### Table of effective electron mass and band gap for crystals that contain tantalum

For 9 crystals that contain tantalum, the table gives the effective electron mass and band gap as calculated with PBEsol in VASP 6.6.1.

| crystal | electron mass (mₑ) | band gap (eV) |
|---|---|---|
| TaFeSb (half-Heusler) | 0.34 | 0.86 |
| TaIrGe (half-Heusler) | 0.27 | 0.91 |
| K3TaNb2O9 (P4/mmm) | 0.39 | 1.54 |
| SrLi2TaNbO7 (Cmcm) | 0.41 | 1.81 |
| LaTaGe2O6 (C2/m) | 0.54 | 1.90 |
| TaNbGa2O8 (I-42d) | 0.55 | 2.09 |
| Ta8Ag2O21 (C2/m) | 1.54 | 2.23 |
| TaInSi2O8 (I-4m2) | 1.37 | 3.65 |
| YTaO4 (C2/m) | 1.07 | 3.76 |

Crystals with a larger effective electron mass tend to have a larger band gap as well. The tendency does not hold for Ta8Ag2O21 and YTaO4: the effective electron mass of Ta8Ag2O21 is larger (1.54 mₑ against 1.07 mₑ), but its band gap, 2.23 eV, is smaller than that of YTaO4, 3.76 eV. The band gap of YTaO4, 3.76 eV, is the largest in the table, and that of TaFeSb, 0.86 eV, is the smallest.